**Band gap and ionisation energy: films with (10-10) faces**

This table holds calculated band gap and ionisation energy for 12 films with (10-10) faces. The method is PBE, and the program is VASP 6.6.1.

| crystal | crystal structure | film | band gap (eV) | ionisation energy (eV) |
|---|---|---|---|---|
| LiCl(10-10) | wurtzite | 6.8 Å | 5.8 | 7.6 |
| Na2LiF3(10-10) | P-3m1 | 11.0 Å | 5.1 | 6.7 |
| MgO(10-10) | wurtzite | 11.5 Å | 2.8 | 5.4 |
| SiC(10-10) | wurtzite | 21.4 Å, H-capped | 2.5 | 4.9 |
| ZnSe(10-10) | wurtzite | 3.5 Å | 2.2 | 5.8 |
| CdS(10-10) | wurtzite | 14.5 Å | 1.4 | 5.9 |
| InN(10-10) | wurtzite | 6.2 Å | 0.6 | 5.2 |
| HfSiC2(10-10) | P6_3mc | 8.8 Å | 0.5 | 4.5 |
| In6Sb3AsP2(10-10) | P31m | 13.4 Å | 0.4 | 4.7 |
| BaLiBi(10-10) | P-62m | 21.8 Å | 0.4 | 2.6 |
| TiSiC2(10-10) | P6_3mc | 13.8 Å | 0.3 | 3.3 |
| LiZnSb(10-10) | P6_3mc | 7.7 Å | 0.3 | 4.0 |

The ionisation energy ranges from 2.6 eV for BaLiBi(10-10) up to 7.6 eV for LiCl(10-10). Crystals with a larger band gap mostly have a higher ionisation energy too. CdS(10-10) and MgO(10-10) are one counterexample. The band gap of MgO(10-10) (2.8 eV) is larger than that of CdS(10-10) (1.4 eV), but the ionisation energy of MgO(10-10) (5.4 eV) is lower than that of CdS(10-10) (5.9 eV).